### Net spin moment per atom, maximum zone-centre phonon frequency without LO shift and minimum optical phonon frequency of crystals that contain titanium

The table below holds calculated values of net spin moment per atom, maximum zone-centre phonon frequency without LO shift and minimum optical phonon frequency for 6 crystals that contain titanium. All of them come from PBEsol runs in VASP 6.6.1.

```
crystal                net moment per atom (μB)  max. phonon at Γ, no LO shift (cm⁻¹)  min. optical phonon at Γ (cm⁻¹)
LiTiFePt (F-43m)                           0.15                                   472                            161.8
TiCuPt (half-Heusler)                      0.29                                   238                            130.8
Ti3Mn (Cu3Au type)                         0.44                                   294                            118.7
TiAlCoPt (Pmmm)                            0.19                                   372                             73.8
TiTa2 (cubic Laves)                        0.27                                   262                             44.4
YTiAl2O6 (I-42m)                           0.10                                   807                           -240.1
```

In most pairs of crystals, the one with the higher maximum zone-centre phonon frequency without LO shift has the smaller net spin moment per atom. Compare Ti3Mn with TiCuPt: Ti3Mn has the higher maximum zone-centre phonon frequency without LO shift (294 cm⁻¹ versus 238 cm⁻¹) but the larger net spin moment per atom (0.44 μB versus 0.29 μB). YTiAl2O6 shows the smallest net spin moment per atom, 0.10 μB, and Ti3Mn the largest, 0.44 μB.

A negative entry in the phonon table marks an imaginary frequency. Such a mode shows that the structure is not stable in this form.